**Data on mean nearest-neighbour distance, ionisation energy and minimum direct gap for films with (001) faces**

This table contains calculated mean nearest-neighbour distance, ionisation energy and minimum direct gap for 7 films with (001) faces. Method: HSE06. Program: VASP 6.6.1.

```
crystal         crystal structure    film  mean nearest-neighbour distance (Å)  ionisation energy (eV)  minimum direct gap (eV)
SiN2(001)                    Pa-3   8.9 Å                                 1.59                    6.66                     4.81
Ta2O5(001)                   C2/c   8.0 Å                                 1.84                    9.49                     4.56
Ta2ZnO6(001)             P4_2/mnm  18.3 Å                                 1.93                    8.18                     4.05
TlCl(001)               rock salt  19.0 Å                                 3.04                    6.02                     3.70
LiInSi2O6(001)               C2/c   5.1 Å                                 1.68                    7.02                     2.93
AgPbAsS3(001)              P2_1/c   7.2 Å                                 2.40                    5.58                     2.23
RhSbS(001)                  P2_13   6.0 Å                                 2.36                    5.23                     0.89
```

Crystals with a higher ionisation energy tend to have a larger minimum direct gap. The tendency does not hold in every case. Compare Ta2ZnO6(001) and SiN2(001): the former has the higher ionisation energy (8.18 eV against 6.66 eV), but its minimum direct gap is smaller (4.05 eV against 4.81 eV). Of all entries, SiN2(001) has the largest minimum direct gap, 4.81 eV, and RhSbS(001) the smallest minimum direct gap, 0.89 eV.